For 6 indium-doped crystals, GPAW calculations at the PBE level give the substitution energy, maximum atomic spin moment and maximum gap near the Fermi level shown below.

| crystal | crystal structure | defect | substitution energy (eV) | max. spin moment of an atom (μB) | max. gap near the Fermi level (eV) |
|---|---|---|---|---|---|
| CoCl2 | I-42d | In-doped, cell of 30 atoms | −0.535 | 2.261 | 0.669 |
| SiGeN2O | P2_1 | In-doped, cell of 30 atoms | 2.646 | 0.092 | 3.217 |
| Ba2SnO4 | I4/mmm | In-doped, cell of 35 atoms | 2.289 | 0.058 | 2.657 |
| GeSnSe4 | I-4 | In-doped, cell of 30 atoms | 0.484 | 0.053 | 1.317 |
| Ge3N4 | I-43d | In-doped, cell of 28 atoms | 1.930 | 0.040 | 1.234 |
| SnSe2O6 | Pa-3 | In-doped, cell of 36 atoms | 1.964 | 0.039 | 2.695 |

Of all entries, In-doped SiGeN2O has the highest substitution energy (2.646 eV) and In-doped CoCl2 the lowest (−0.535 eV). By and large, the crystals with the higher substitution energy are also those with the larger maximum gap near the Fermi level. Against this tendency, the substitution energy of In-doped Ba2SnO4 exceeds that of In-doped SnSe2O6 (2.289 eV against 1.964 eV), while its maximum gap near the Fermi level is smaller: 2.657 eV against 2.695 eV.